Values for surface energy and work function of 10 films with (10-11) faces come from PBEsol calculations run in Quantum ESPRESSO.

| crystal | crystal structure | film | surface energy (J/m²) | work function (eV) |
|---|---|---|---|---|
| Ag4Te3(10-11) | R-3m | 3.6 Å | 0.38 | 5.39 |
| GeSb2Te2Se2(10-11) | R-3m | 3.5 Å | 0.43 | 4.79 |
| GeP3(10-11) | R-3m | 5.1 Å | 0.48 | 4.17 |
| Te(10-11) | P3_121 | 5.3 Å | 0.63 | 5.06 |
| AlAu4(10-11) | R-3m | 10.3 Å | 1.03 | 4.88 |
| Al3Ni2(10-11) | R-3m | 9.5 Å | 1.61 | 4.37 |
| Pd2Pt3(10-11) | R-3m | 9.5 Å | 2.15 | 5.39 |
| SiC2(10-11) | P-3m1 | 11.9 Å | 2.18 | 4.48 |
| Ni2Pt(10-11) | P-3m1 | 8.5 Å | 2.41 | 5.17 |
| Mo2N(10-11) | R-3m | 4.9 Å | 2.44 | 4.28 |

Averaged over the 3 crystals that contain tellurium, the work function is 5.08 eV, against 4.68 eV for the rest. In this set, the work function shows no clear trend with the surface energy.